**Crystals that contain tin: formation energy and mean nearest-neighbour distance**

Calculated values (rev-vdW-DF2, VASP 6.6.1) of the formation energy and mean nearest-neighbour distance are tabulated for 12 crystals that contain tin.

```
crystal      structure  formation energy (eV/atom)  mean nearest-neighbour distance (Å)
MoSnPbC           P3m1                       0.781                               2.3444
Si6Ge3Sn2C5       P3m1                       0.271                               2.0648
SiSn2Pb            R3m                       0.266                               2.7552
Hf2Ge2SnC         P3m1                       0.179                               2.4253
GeSn2Pb             Pm                       0.152                               2.7546
GeSnPbTe4          R3m                      -0.168                               2.9978
Mo3SnTe7Se        P3m1                      -0.202                               2.8082
Sn6SeS5           Amm2                      -0.565                               2.6281
Mo2Sn3S10         C2/m                      -0.607                               2.5035
Nb2Sn2SeS7        P3m1                      -0.651                               2.5597
ZnHgSn2O4         P4mm                      -1.005                               2.1643
GeSn3O4           P2_1                      -1.327                               2.0492
```

Sorting by the formation energy gives no clear ordering of the mean nearest-neighbour distance. Si6Ge3Sn2C5 and SiSn2Pb have nearly the same formation energy (0.271 eV/atom and 0.266 eV/atom) but clearly different mean nearest-neighbour distances (2.0648 Å and 2.7552 Å). Formation energy: maximum for MoSnPbC (0.781 eV/atom), minimum for GeSn3O4 (-1.327 eV/atom).